Below, 11 point defects in crystals that contain copper are compared by their maximum atomic spin moment and distance to the site's neighbours, each calculated with PBE as implemented in the unnamed plane-wave code.

```json
[
  {"crystal": "Cr4AlCuS8", "crystal structure": "F-43m", "defect": "Ni-doped, cell of 28 atoms", "max. spin moment of an atom (μB)": 2.652, "mean distance to neighbours (Å)": 2.366},
  {"crystal": "Cu2As2O7", "crystal structure": "C2", "defect": "25% Ag", "max. spin moment of an atom (μB)": 0.582, "mean distance to neighbours (Å)": 2.130},
  {"crystal": "Al3Cu2PtIr2", "crystal structure": "Cmm2", "defect": "Mn-doped, cell of 32 atoms", "max. spin moment of an atom (μB)": 3.315, "mean distance to neighbours (Å)": 2.693},
  {"crystal": "MnCuAs", "crystal structure": "Pnma", "defect": "Zn-doped, cell of 24 atoms", "max. spin moment of an atom (μB)": 3.511, "mean distance to neighbours (Å)": 2.801},
  {"crystal": "Zn2NiCu", "crystal structure": "Pmmm", "defect": "Fe-doped, −2.4% biaxial strain in the (010) plane, cell of 32 atoms", "max. spin moment of an atom (μB)": 2.238, "mean distance to neighbours (Å)": 2.600},
  {"crystal": "CuO", "crystal structure": "P6_3mc", "defect": "B-doped, cell of 36 atoms", "max. spin moment of an atom (μB)": 0.297, "mean distance to neighbours (Å)": 1.498},
  {"crystal": "LaCuO2", "crystal structure": "R-3m", "defect": "25% Zn", "max. spin moment of an atom (μB)": 0.098, "mean distance to neighbours (Å)": 1.874},
  {"crystal": "AlGaCu2O4", "crystal structure": "P-3m1", "defect": "Hg-doped, cell of 32 atoms", "max. spin moment of an atom (μB)": 0.137, "mean distance to neighbours (Å)": 2.182},
  {"crystal": "VCu3S4", "crystal structure": "P-43m", "defect": "Mo-doped, cell of 32 atoms", "max. spin moment of an atom (μB)": 0.352, "mean distance to neighbours (Å)": 2.281},
  {"crystal": "Co3Cu3Se2S4", "crystal structure": "P3m1", "defect": "Zn-doped, cell of 36 atoms", "max. spin moment of an atom (μB)": 0.925, "mean distance to neighbours (Å)": 2.383},
  {"crystal": "NiCu3", "crystal structure": "Fm-3m", "defect": "Mn-doped, cell of 32 atoms", "max. spin moment of an atom (μB)": 3.555, "mean distance to neighbours (Å)": 2.518}
]
```

Looking down the table, the crystals with a larger maximum atomic spin moment mostly show a larger distance to the site's neighbours as well. Not every crystal follows this pattern. Compare Mn-doped NiCu3 and Mn-doped Al3Cu2PtIr2, whose maximum atomic spin moment values are 3.555 μB and 3.315 μB, respectively. Although the maximum atomic spin moment of Mn-doped NiCu3 is larger, its distance to the site's neighbours (2.518 Å) is smaller than that of Mn-doped Al3Cu2PtIr2 (2.693 Å).